### Crystals of three elements and their calculated Young's modulus, Debye temperature, longitudinal speed of sound and density

Here we collect 10 crystals of three elements together with their Young's modulus, Debye temperature, longitudinal speed of sound and density. Every value was calculated with r2SCAN, using the unnamed code.

```
crystal           Young's modulus (GPa)  elastic Debye temperature (K)  longitudinal speed of sound (km/s)  density (g/cm³)
Al3AsP2 (Imm2)                    124.2                            499                                 7.3            2.831
YScO3 (Pnma)                      230.0                            613                                 7.8            4.931
Mn2ZnO6 (P-31m)                   163.1                            538                                 6.9            5.196
AlIn2Sb3 (P-3m1)                   44.8                            179                                 3.5            6.463
HgCdTe2 (R3m)                      37.3                            147                                 3.0            6.667
YInCu2 (Heusler)                  108.9                            297                                 4.4            7.656
Zr2HfN3 (I4/mmm)                  396.4                            595                                 7.1            9.361
Hf2CO (P-3m1)                     320.1                            448                                 5.4           13.118
TaWMo2 (F-43m)                    304.0                            375                                 5.4           14.273
Hf3Ta5N8 (Amm2)                   488.6                            543                                 6.3           14.734
```

The longitudinal speed of sound is highest for YScO3, at 7.8 km/s, and lowest for HgCdTe2, at 3.0 km/s. Crystals with a higher Debye temperature mostly have a higher longitudinal speed of sound as well. One exception: Hf3Ta5N8 has a higher Debye temperature than Al3AsP2 (543 K against 499 K), while its longitudinal speed of sound is lower (6.3 km/s against 7.3 km/s).